## Platinum-doped crystals: computed density of states near the Fermi level, distance to the site's neighbours, change in volume per atom and substitution energy

Below are the density of states near the Fermi level, distance to the site's neighbours, change in volume per atom and substitution energy of 12 platinum-doped crystals. These were computed, not measured. We used PBE as run in the unnamed plane-wave code.

| crystal | crystal structure | defect | DOS within 0.4 eV of the Fermi level (states/eV per atom) | mean distance to neighbours (Å) | change in volume (%) | substitution energy (eV) |
|---|---|---|---|---|---|---|
| VFeB2 | Amm2 | Pt-doped, cell of 28 atoms | 0.579 | 2.2881 | 2.45 | 1.306 |
| CoNiSi3Ge | R3m | Pt-doped, cell of 24 atoms | 0.242 | 2.4904 | 2.81 | −0.079 |
| LuCu5 | F-43m | Pt-doped, cell of 24 atoms | 0.467 | 2.5567 | 1.49 | −1.168 |
| HfFe2 | cubic Laves | Pt-doped, cell of 24 atoms | 0.842 | 2.5660 | 1.67 | −0.830 |
| Al4CuIr | R-3m | Pt-doped, cell of 24 atoms | 0.372 | 2.5701 | 0.29 | −0.509 |
| SrPd2As2 | P4/mmm | Pt-doped, cell of 30 atoms | 0.416 | 2.5732 | 0.10 | 0.189 |
| Al4CuRu | P4/nmm | Pt-doped, cell of 24 atoms | 0.420 | 2.5770 | 0.59 | −1.692 |
| NiPdSi2 | P2_1/m | Pt-doped, cell of 32 atoms | 0.326 | 2.6418 | 0.13 | −0.369 |
| CaRh2 | cubic Laves | Pt-doped, cell of 24 atoms | 0.985 | 2.7007 | 0.32 | −0.992 |
| Os | hcp | Pt-doped, cell of 36 atoms | 0.607 | 2.7511 | 0.21 | 0.352 |
| MnCuAs | Pnma | Pt-doped, cell of 24 atoms | 0.607 | 2.7911 | 1.80 | −0.519 |
| Ti3Ir | Pm-3n | Pt-doped, cell of 32 atoms | 1.314 | 2.8228 | 0.22 | −0.329 |

Pt-doped VFeB2 had the highest substitution energy in the table, 1.306 eV. Pt-doped Al4CuRu had the lowest, −1.692 eV. No clear pattern connected change in volume per atom with substitution energy among these crystals. Among the crystals that contain copper, 4 in all, the substitution energy averaged −0.972 eV. The remaining crystals averaged −0.094 eV. The defects carried no charge. Their energies assumed atoms were exchanged with the pure elements.